# Computed mean nearest-neighbour distance and work function of selected films that contain tungsten

The mean nearest-neighbour distance and work function of 9 films that contain tungsten were computed with Quantum ESPRESSO, using PBEsol, and are shown in the following table.

```json
[
  {"crystal": "WSiC2(010)", "crystal structure": "Pmn2_1", "film": "6.6 Å", "mean nearest-neighbour distance (Å)": 1.900, "work function (eV)": 4.488},
  {"crystal": "WSi2(0001)", "crystal structure": "P6_222", "film": "11.0 Å", "mean nearest-neighbour distance (Å)": 2.496, "work function (eV)": 4.396},
  {"crystal": "TiWSi2(100)", "crystal structure": "Pmn2_1", "film": "4.0 Å", "mean nearest-neighbour distance (Å)": 2.498, "work function (eV)": 4.641},
  {"crystal": "Ta2W2Mo3(110)", "crystal structure": "C2/m", "film": "4.4 Å", "mean nearest-neighbour distance (Å)": 2.511, "work function (eV)": 4.486},
  {"crystal": "TiNi4W(100)", "crystal structure": "C2/m", "film": "3.9 Å", "mean nearest-neighbour distance (Å)": 2.545, "work function (eV)": 4.954},
  {"crystal": "W5Mo2(110)", "crystal structure": "C2/m", "film": "12.9 Å", "mean nearest-neighbour distance (Å)": 2.641, "work function (eV)": 4.606},
  {"crystal": "NbW4(110)", "crystal structure": "I4/mmm", "film": "6.7 Å", "mean nearest-neighbour distance (Å)": 2.676, "work function (eV)": 4.811},
  {"crystal": "NiW3(111)", "crystal structure": "Cu3Au type", "film": "11.2 Å", "mean nearest-neighbour distance (Å)": 2.681, "work function (eV)": 5.122},
  {"crystal": "TiW3(010)", "crystal structure": "Cmmm", "film": "9.0 Å", "mean nearest-neighbour distance (Å)": 2.685, "work function (eV)": 4.844}
]
```

No crystal in the table exceeds the mean nearest-neighbour distance of TiW3(010), which is 2.685 Å, and none falls below that of WSiC2(010), which is 1.900 Å. As a rule, the work function is larger where the mean nearest-neighbour distance is larger, though the rule is not strict. One exception is NbW4(110). Its mean nearest-neighbour distance is larger than that of TiNi4W(100) (2.676 Å against 2.545 Å), and still its work function, at 4.811 eV, is smaller than that of TiNi4W(100), at 4.954 eV.